For 7 crystals of space group I-42m, band gap and volume per atom were calculated with PBEsol in GPAW. The table sums up what came out.

\begin{tabular}{lrr}
\hline
crystal & band gap (eV) & volume per atom (Å³) \\
\hline
TiAl2PbO6 & 0.850 & 10.090 \\
FeAg2SnS4 & 0.000 & 21.946 \\
ZnIn2SnP4 & 0.646 & 23.753 \\
Hf3TiO8 & 3.378 & 10.786 \\
Cu2HgSiS4 & 0.508 & 18.939 \\
SiGe2C5 & 1.059 & 9.799 \\
AlIn3P4 & 1.183 & 23.948 \\
\hline
\end{tabular}

There is no obvious pattern connecting band gap with volume per atom in the table. Of all the crystals listed, AlIn3P4 has the largest volume per atom (23.948 Å³) and SiGe2C5 the smallest (9.799 Å³).